# Crystals of space group R-3 that contain oxygen: lattice parameter a, minimum direct gap and minimum optical phonon frequency

This table summarizes lattice parameter a, minimum direct gap and minimum optical phonon frequency of 7 crystals of space group R-3 that contain oxygen, as computed at the LDA level with the unnamed plane-wave code.

```
crystal	a (Å)	minimum direct gap (eV)	min. optical phonon at Γ (cm⁻¹)
CdTiO3	5.18	3.2	117.00
ScAlO3	4.99	4.6	240.68
TeSO6	4.60	1.7	252.49
ScInO3	5.36	3.6	143.89
TiZnO3	5.01	3.1	143.94
TeSeO6	4.74	1.3	216.02
WTeO6	5.01	2.6	180.53
```

With 5.36 Å, the lattice parameter a of ScInO3 is the largest in the set. At the other end, TeSO6 has 4.60 Å. Where the lattice parameter a is larger, the minimum optical phonon frequency is usually lower. This does not hold for ScAlO3 and TeSeO6: ScAlO3 has the larger lattice parameter a (4.99 Å against 4.74 Å), but its minimum optical phonon frequency is higher (240.68 cm⁻¹ against 216.02 cm⁻¹). The lattice parameter a barely separates ScAlO3 (4.99 Å) from WTeO6 (5.01 Å), whereas the minimum optical phonon frequency does (240.68 cm⁻¹ versus 180.53 cm⁻¹). Among the 3 crystals that contain tellurium, the mean lattice parameter a is 4.78 Å. For all others it is 5.13 Å.